**Calculated minimum direct gaps for crystals of space group Imm2**

For 17 crystals of space group Imm2 we calculated the minimum direct gaps with TASK in GPAW 26.7.0, and the table collects the results. The crystal structures were relaxed beforehand with r2SCAN, and these calculations start from those structures. Unlike the other columns, the mean atomic mass is fixed by the formula alone.

<table>
<tr><th>crystal</th><th>mean atomic mass (u)</th><th>minimum direct gap (eV)</th></tr>
<tr><td>SrCaHf2O6</td><td>58.1</td><td>5.590</td></tr>
<tr><td>SrCaZr2O6</td><td>40.6</td><td>5.017</td></tr>
<tr><td>ZrHfSi2O8</td><td>37.8</td><td>4.620</td></tr>
<tr><td>P3N5</td><td>20.4</td><td>4.514</td></tr>
<tr><td>Zn2BeSe2S</td><td>55.0</td><td>3.637</td></tr>
<tr><td>SrCaSn2O6</td><td>46.1</td><td>3.636</td></tr>
<tr><td>MgZn2Se2S</td><td>57.5</td><td>3.460</td></tr>
<tr><td>SrCaTi2O6</td><td>31.9</td><td>3.027</td></tr>
<tr><td>AlIn2P3</td><td>58.3</td><td>2.609</td></tr>
<tr><td>Al3AsP2</td><td>36.3</td><td>2.496</td></tr>
<tr><td>Al2Ga3As5</td><td>63.8</td><td>2.278</td></tr>
<tr><td>Zn2HgSe2S</td><td>86.9</td><td>1.618</td></tr>
<tr><td>AlIn2As3</td><td>80.2</td><td>1.495</td></tr>
<tr><td>Al2Ga3Sb5</td><td>87.2</td><td>1.473</td></tr>
<tr><td>In3AsP2</td><td>80.2</td><td>1.334</td></tr>
<tr><td>AlIn2Sb3</td><td>103.7</td><td>1.144</td></tr>
<tr><td>GeBi2Te2Se2</td><td>129.1</td><td>0.421</td></tr>
</table>

- Of all the crystals here, SrCaHf2O6 has the largest minimum direct gap, at 5.590 eV, and GeBi2Te2Se2 has the smallest, at 0.421 eV.
- As a rough pattern, crystals with a larger minimum direct gap tend to have a lower mean atomic mass, though not every pair follows it.
- One pair that breaks the pattern is SrCaHf2O6 and SrCaTi2O6. The minimum direct gap of SrCaHf2O6 is 5.590 eV and that of SrCaTi2O6 is 3.027 eV, yet the mean atomic mass of SrCaHf2O6, 58.1 u, is higher than the 31.9 u of SrCaTi2O6.
- Comparing Zn2BeSe2S with Al3AsP2 likewise goes against the trend. With 3.637 eV, Zn2BeSe2S has a larger minimum direct gap than Al3AsP2 at 2.496 eV, but Zn2BeSe2S ends up with a mean atomic mass of 55.0 u, which is higher than the 36.3 u we get for Al3AsP2.
- Here is a nice series: SrCaTi2O6 3.027 eV, SrCaZr2O6 5.017 eV, SrCaHf2O6 5.590 eV. One element moves down its group, and the minimum direct gap grows with each step.
- The 5 crystals that contain oxygen have a mean minimum direct gap of 4.378 eV. For the rest, the mean is 2.207 eV.